# Computed lattice parameter a and density of selected crystals of space group R3

The lattice parameter a and density in this table were calculated for 11 crystals of space group R3 with PET-OMAD-S+D3(BJ). The calculations were run in UPET. Unlike the other columns, the mean atomic mass comes from the formula alone and not from the calculations.

\begin{tabular}{lrrr}
\hline
crystal & a (Å) & density (g/cm³) & mean atomic mass (u) \\
\hline
Al2InN3 & 5.59 & 4.94 & 35.13 \\
Li2TaNbO6 & 5.08 & 6.23 & 38.37 \\
Al3GaO6 & 4.81 & 4.70 & 24.67 \\
Li2NbBiO6 & 5.29 & 6.08 & 41.18 \\
MgCdSn2O6 & 5.37 & 6.58 & 47.01 \\
LaSc2GaO6 & 5.37 & 5.53 & 39.45 \\
Sc3InO6 & 5.33 & 4.94 & 34.57 \\
NaLiTaNbO6 & 5.29 & 6.01 & 39.98 \\
La3ScO6 & 5.98 & 5.47 & 55.77 \\
Sc2AlGaS6 & 6.24 & 3.38 & 37.90 \\
Ru4Si3Ge & 6.58 & 9.13 & 70.15 \\
\hline
\end{tabular}

Of all entries, Sc2AlGaS6 has the lowest density at 3.38 g/cm³, and Ru4Si3Ge the highest at 9.13 g/cm³. The mean atomic mass and the density tend to rise together: a higher mean atomic mass usually comes with a higher density. Not every pair follows the pattern. For La3ScO6 and Li2TaNbO6, the mean atomic masses are 55.77 u and 38.37 u, so La3ScO6 has the higher mean atomic mass, yet the densities are 5.47 g/cm³ and 6.23 g/cm³, and the density of La3ScO6 is the lower one. Each atom of La3ScO6 takes up more room than one of Li2TaNbO6 (16.914 Å³ against 10.229 Å³). Because density is mean atomic mass over volume per atom, this explains why La3ScO6 is less dense despite its heavier atoms. Li2TaNbO6 and Sc2AlGaS6 differ little in mean atomic mass (38.37 u and 37.90 u) but clearly in density (6.23 g/cm³ and 3.38 g/cm³). Calculations of this kind do not show whether all of these crystals can be made, and some of them exist only on paper.